# Crystals that contain magnesium and their mean nearest-neighbour distance, density, formation energy and band gap

The table lists 12 crystals that contain magnesium. For each, it gives the mean nearest-neighbour distance, density, formation energy and band gap. All values were calculated with PBE+D3(BJ) in SIESTA 5.4.2.

```
crystal      structure  mean nearest-neighbour distance (Å)  density (g/cm³)  formation energy (eV/atom)  band gap (eV)
Mg2Hg2Te3Se         Pm                               2.6886             5.94                      −0.504           0.38
MgSiSb2         Pna2_1                               2.6383             4.05                       0.037           0.83
Mg2Zn2Te3Se         Pm                               2.6038             4.61                      −0.565           1.04
MgZnCd2Se4          P1                               2.5522             4.85                      −0.719           1.16
MgCu2Se2         P-4m2                               2.5087             5.31                      −0.349           0.00
MgSiAs2         Pna2_1                               2.4178             3.57                      −0.266           1.56
MgZn6CdS8        P-42m                               2.3696             3.91                      −0.922           2.23
MgSiP2          Pna2_1                               2.3131             2.28                      −0.406           1.82
Mg3GeO4           Cmmm                               2.1505             4.09                      −2.285           1.80
MgZn3O4          P-43m                               1.9816             4.90                      −1.890           1.44
MgSiN2          Pna2_1                               1.8319             3.11                      −1.438           4.18
Mg3P2O8         P2_1/c                               1.6649             2.72                      −2.575           5.12
```

Compare the band gap with the density. Crystals with a larger band gap mostly have a lower density. This is a tendency, not a rule. An exception is MgZn3O4 compared with MgSiSb2. Its band gap is larger: 1.44 eV versus 0.83 eV. Its density is higher: 4.90 g/cm³ versus 4.05 g/cm³. Averages help here. The 4 crystals that contain selenium reach a mean density of 5.18 g/cm³. The rest give a mean of 3.58 g/cm³. A similar band gap does not mean a similar density. MgSiP2 has 1.82 eV and Mg3GeO4 has 1.80 eV. Yet their density values are 2.28 g/cm³ and 4.09 g/cm³. Mg2Hg2Te3Se has the highest density in the table, at 5.94 g/cm³. MgSiP2 has the lowest, at 2.28 g/cm³.

A band gap calculated with PBE+D3(BJ) is usually smaller than the measured one.